The values in the following table, the band gap, electron affinity and ionisation energy of 7 films that contain zirconium, were obtained from r2SCAN calculations in VASP. All structures had been relaxed with PBEsol before the properties were calculated with a different method.

| crystal | crystal structure | film | band gap (eV) | electron affinity (eV) | ionisation energy (eV) |
|---|---|---|---|---|---|
| YZrHCl(11-20) | R3m | 7.0 Å | 0.2 | 2.71 | 2.88 |
| SrZrO3(100) | Pnma | 8.7 Å | 4.1 | 2.02 | 6.13 |
| ZrSiN2F2(010) | – | 7 Å, F at the surface | 3.1 | 3.00 | 6.15 |
| ZrGeSO3(001) | – | 10 Å, S at the surface | 1.5 | 4.78 | 6.28 |
| ZrO2(100) | Pca2_1 | 10.5 Å | 4.0 | 3.60 | 7.64 |
| ZrGeO4(001) | I4_1/a | 10.5 Å | 4.4 | 3.45 | 7.90 |
| ZrTiO4(100) | Pmn2_1 | 3.9 Å | 4.7 | 3.19 | 7.92 |

The highest ionisation energy belongs to ZrTiO4(100) (7.92 eV) and the lowest to YZrHCl(11-20) (2.88 eV). The band gap and the ionisation energy largely go together: a larger band gap usually comes with a higher ionisation energy. SrZrO3(100) and ZrGeSO3(001) provide a counterexample. The band gap of SrZrO3(100) is larger (4.1 eV against 1.5 eV), but the ionisation energy of SrZrO3(100) is lower (6.13 eV against 6.28 eV).